### Current results on Fermi velocity and density of states near the Fermi level for crystals that contain copper

In this round I calculated Fermi velocity and density of states near the Fermi level for 10 crystals that contain copper using VASP with r2SCAN, and I list the values here. For the structures I used geometries previously relaxed with PBEsol. I list the mean atomic mass for reference. It comes from the chemical formula, not from the calculations.

| crystal | mean Fermi velocity (×10⁵ m/s) | mean atomic mass (u) | DOS within 0.2 eV of the Fermi level (states/eV per atom) |
|---|---|---|---|
| Al2Cu (I4/mmm) | 11.735 | 39 | 0.35 |
| ZnCuO2 (P3m1) | 2.246 | 40 | 0.64 |
| LiAlCu2 (Heusler) | 11.560 | 40 | 0.26 |
| SrCuO2 (P4/mmm) | 6.974 | 46 | 0.17 |
| TiAlCu2 (P4mm) | 3.919 | 50 | 0.58 |
| NiCu3 (R-3m) | 5.749 | 62 | 0.49 |
| SrGaCu2 (R-3m) | 6.521 | 71 | 0.45 |
| YCu (CsCl type) | 6.376 | 76 | 0.54 |
| CoCuAgSn (F-43m) | 7.935 | 87 | 0.29 |
| CuSn (NiAs type) | 11.845 | 91 | 0.29 |

The Fermi velocity ranges from 2.246 ×10⁵ m/s for ZnCuO2 to 11.845 ×10⁵ m/s for CuSn. I see a general tendency for a higher Fermi velocity to go with a lower density of states near the Fermi level. I note an exception in Al2Cu compared with SrCuO2: its Fermi velocity is higher (11.735 ×10⁵ m/s versus 6.974 ×10⁵ m/s), while its density of states near the Fermi level is higher (0.35 states/eV per atom versus 0.17 states/eV per atom).